# Crystals of three elements: mean nearest-neighbour distance, Poisson's ratio, Debye temperature and Young's modulus

This table covers 19 crystals of three elements. For each, it gives the mean nearest-neighbour distance, Poisson's ratio, Debye temperature and Young's modulus. We calculated them with PET-OMat-S in UPET 0.3.1.

\begin{tabular}{lrrrrr}
\hline
crystal & structure & mean nearest-neighbour distance (Å) & Poisson's ratio & elastic Debye temperature (K) & Young's modulus (GPa) \\
\hline
NaLi3Cl4 & Pm-3m & 2.659 & 0.24 & 374.8 & 46.31 \\
Zr2BC & P-3m1 & 2.392 & 0.25 & 590.5 & 282.73 \\
CaY2Ge2 & P4/mbm & 2.868 & 0.25 & 314.3 & 93.23 \\
HfMo2N3 & C2/m & 2.189 & 0.25 & 608.8 & 439.43 \\
TaW3N4 & P-3m1 & 2.187 & 0.26 & 548.6 & 516.86 \\
MnFe14Co & Cmmm & 2.452 & 0.26 & 470.4 & 210.08 \\
Ti2Al5Ag & Amm2 & 2.773 & 0.26 & 494.7 & 156.83 \\
RbCaF3 & cubic perovskite & 2.445 & 0.27 & 352.9 & 66.12 \\
Hf3IrSi4 & Pm & 2.541 & 0.32 & 328.4 & 175.64 \\
SrRhAs & P6\_3/mmc & 2.738 & 0.33 & 236.4 & 68.13 \\
RbGa6Au4 & P-6m2 & 2.783 & 0.34 & 187.4 & 60.03 \\
Cd2TeS & P-4m2 & 2.671 & 0.34 & 181.8 & 40.34 \\
Cu5Au3Sn8 & Pm & 2.653 & 0.34 & 203.0 & 69.09 \\
TiNiPt & Imm2 & 2.622 & 0.35 & 314.3 & 165.30 \\
La2Ni2Sn & P4/mbm & 2.812 & 0.36 & 196.7 & 56.61 \\
CoPtSi4 & P4/mmm & 2.360 & 0.36 & 354.9 & 127.03 \\
VMoN2 & R-3m & 2.097 & 0.36 & 539.3 & 241.89 \\
Ta2Al3Ru3 & Pmmm & 2.666 & 0.37 & 316.5 & 152.20 \\
ZrW3N4 & C2/m & 2.121 & 0.37 & 378.3 & 228.04 \\
\hline
\end{tabular}

- The mean nearest-neighbour distance and the Young's modulus tend to move in opposite directions. A larger mean nearest-neighbour distance usually goes with a lower Young's modulus.
- CaY2Ge2 and NaLi3Cl4 break the pattern. The mean nearest-neighbour distance is 2.868 Å for CaY2Ge2 and 2.659 Å for NaLi3Cl4. The Young's modulus is 93.23 GPa for CaY2Ge2 and 46.31 GPa for NaLi3Cl4, so that of CaY2Ge2 is higher.
- CaY2Ge2 has the largest mean nearest-neighbour distance in the table, 2.868 Å. VMoN2 has the smallest, 2.097 Å.